We calculated the band gap, electron affinity and ionisation energy of 9 films that contain oxygen. The method was LDA. The program was Quantum ESPRESSO 7.5. The results are collected in the table below. The structures used here were not relaxed with the same method. They were relaxed beforehand with r2SCAN.

| crystal | crystal structure | film | band gap (eV) | electron affinity (eV) | ionisation energy (eV) |
|---|---|---|---|---|---|
| ScOF(010) | P2_1/c | 7.7 Å | 2.770 | 1.4 | 4.207 |
| CaSO4(001) | Cmcm | 14.0 Å | 5.533 | 1.9 | 7.396 |
| Y2O3(0001) | P-3m1 | 17.4 Å | 4.114 | 2.5 | 6.646 |
| MgO(10-10) | wurtzite | 5.7 Å | 2.961 | 2.9 | 5.894 |
| Al2Ge2O7(001) | C2/c | 9.1 Å | 3.413 | 4.8 | 8.188 |
| TaNO(001) | P2_1/c | 10.3 Å | 1.805 | 5.4 | 7.253 |
| V2O5(100) | Pmmn | 3.5 Å | 2.420 | 5.6 | 7.988 |
| SnSiO4(010) | Cmmm | 12.9 Å | 1.612 | 6.0 | 7.585 |
| GeO2(001) | P4_12_12 | 10.8 Å | 2.123 | 6.1 | 8.261 |

There is a tendency in the table. Crystals with a larger band gap generally show a smaller electron affinity. It holds for most crystals, but not necessarily for all. Here is one exception. The band gap of Y2O3(0001) is 4.114 eV, and that of ScOF(010) is 2.770 eV. So Y2O3(0001) has the larger band gap. But the electron affinity of Y2O3(0001) is larger: 2.5 eV, compared with 1.4 eV for ScOF(010). The band gap is largest for CaSO4(001). Its value is 5.533 eV. The band gap is smallest for SnSiO4(010). Its value is 1.612 eV.